### Table of volume per atom, density of states near the Fermi level and formation energy for crystals that contain tantalum

Below are 14 crystals that contain tantalum. Their volume per atom, density of states near the Fermi level and formation energy come from calculations with PBE in CP2K.

| crystal | volume per atom (Å³) | DOS within 0.2 eV of the Fermi level (states/eV per atom) | formation energy (eV/atom) |
|---|---|---|---|
| Ta2Nb2WB5 (R-3m) | 11.95 | 0.258 | -0.57 |
| Ta2MoSi6 (C222) | 14.26 | 0.307 | -0.47 |
| TiTa5N3 (Cm) | 13.16 | 0.313 | -1.09 |
| TaNbMo2C2 (P3m1) | 13.36 | 0.371 | -0.39 |
| HfTaN2 (P4/mmm) | 11.04 | 0.388 | -1.45 |
| TiTaRe2 (P2/m) | 15.71 | 0.505 | -0.28 |
| Ta3Te4 (C2/m) | 24.33 | 0.524 | -0.16 |
| Ta3Te5Se (Cm) | 25.92 | 0.552 | -0.30 |
| ZrTaSi2 (R-3m) | 18.27 | 0.572 | -0.41 |
| TaVSi2 (Pmmm) | 14.43 | 0.591 | -0.25 |
| HfTaCo4Ge4 (Cmmm) | 14.29 | 0.598 | -0.16 |
| TaNbSe5 (Amm2) | 28.93 | 0.624 | -0.39 |
| Li2ScTa (Pmm2) | 19.23 | 0.839 | 0.38 |
| TaCo6Mo (P4/mmm) | 11.70 | 0.945 | -0.10 |

- Of all the crystals, Li2ScTa has the highest formation energy (0.38 eV/atom). HfTaN2 has the lowest formation energy (-1.45 eV/atom).
- Crystals with a higher formation energy mostly have a higher density of states near the Fermi level as well. This is a trend, not a strict rule.
- An exception is Ta3Te4. Its formation energy is higher than that of TaNbSe5, at -0.16 eV/atom against -0.39 eV/atom. Its density of states near the Fermi level is lower, though, at 0.524 states/eV per atom against 0.624 states/eV per atom.